**Values of Young's modulus and minimum direct gap in crystals that contain chlorine**

The table below lists the Young's modulus and minimum direct gap of 9 crystals that contain chlorine, all calculated with optB88-vdW in SIESTA 5.4.2.

```
crystal                    Young's modulus (GPa)  minimum direct gap (eV)
InCuCl4 (C2/m)                                21                    0.466
AgBiCl4 (C2/m)                                22                    1.325
KPbCl3 (cubic perovskite)                     24                    2.162
HgCl2 (R-3m)                                  25                    2.293
LiBiCl4 (C2/m)                                29                    2.726
ZrHfCl8 (P2)                                  23                    3.408
CdCl2 (R-3m)                                  28                    3.462
Ca2H2BrCl (P4mm)                              61                    4.096
AlClO (Pmmn)                                  93                    5.697
```

On the whole, the Young's modulus rises with the minimum direct gap. Compare ZrHfCl8 and HgCl2. ZrHfCl8 has the larger minimum direct gap, 3.408 eV against 2.293 eV, yet the Young's modulus of ZrHfCl8, at 23 GPa, is lower than the 25 GPa of HgCl2. Looking at the Young's modulus, the largest value belongs to AlClO (93 GPa) and the smallest to InCuCl4 (21 GPa).